Calculated net spin moment per atom and density of states near the Fermi level of crystals of space group Pmm2 that contain silver

This table contains net spin moment per atom and density of states near the Fermi level of 15 crystals of space group Pmm2 that contain silver, computed at the PBEsol level with VASP 6.6.1.

| crystal | net moment per atom (μB) | DOS within 0.2 eV of the Fermi level (states/eV per atom) |
|---|---|---|
| Ni2AgAu | 0.164 | 1.2 |
| Co2AgIr | 1.005 | 1.1 |
| CoAg3 | 0.421 | 1.0 |
| CoCuAg2 | 0.396 | 1.0 |
| TiCo2Ag | 0.299 | 0.9 |
| CoCu2Ag | 0.372 | 0.9 |
| CoCu5AgPt | 0.175 | 0.8 |
| FeAg3 | 0.735 | 0.8 |
| Ag3Ir | 0.054 | 0.7 |
| AlCoCu4Ag2 | 0.192 | 0.7 |
| Al5Ag2IrRu | 0.077 | 0.7 |
| CoCu4Ag3 | 0.139 | 0.7 |
| Al5Ni2AgRu | 0.043 | 0.7 |
| Mn2CuAgP2 | 0.000 | 0.3 |
| NiAg2GeO4 | 0.080 | 0.3 |

In general, the net spin moment per atom is larger where the density of states near the Fermi level is higher. Not all crystals follow this pattern. For Ni2AgAu, the density of states near the Fermi level is 1.2 states/eV per atom and thus higher than the 0.8 states/eV per atom of FeAg3, while the net spin moment per atom of Ni2AgAu (0.164 μB) is smaller than that of FeAg3 (0.735 μB). The largest net spin moment per atom in the table is found for Co2AgIr (1.005 μB), the smallest for Mn2CuAgP2 (0.000 μB).